# Electron affinity, ionisation energy and minimum direct gap of single layers: calculated values

This exercise uses calculated data for 6 single layers. The table gives electron affinity, ionisation energy and minimum direct gap, obtained with LDA in VASP 6.6.1. All crystal structures had been optimized with PBE+D3(BJ) before the calculations.

```
crystal    electron affinity (eV)  ionisation energy (eV)  minimum direct gap (eV)
CuI                          3.03                     5.0                    1.953
AuBr                         3.69                     5.6                    1.874
ZrS2                         5.57                     6.5                    1.563
PtSnSe2S2                    5.01                     6.1                    1.427
Bi2Te2S                      4.71                     5.6                    1.137
BiSb3Te6                     4.52                     5.3                    0.894
```

The ionisation energy ranges from 5.0 eV for CuI to 6.5 eV for ZrS2. So ZrS2 has the highest value, and CuI has the lowest. Next we compare the ionisation energy with the electron affinity. Crystals with a higher ionisation energy mostly have a larger electron affinity as well. An exception to the trend: AuBr has a higher ionisation energy than BiSb3Te6 (5.6 eV against 5.3 eV), but a smaller electron affinity (3.69 eV against 4.52 eV). We now average the ionisation energy over two groups. For the 3 crystals that contain sulfur, the mean is 6.1 eV. For all others it is 5.3 eV.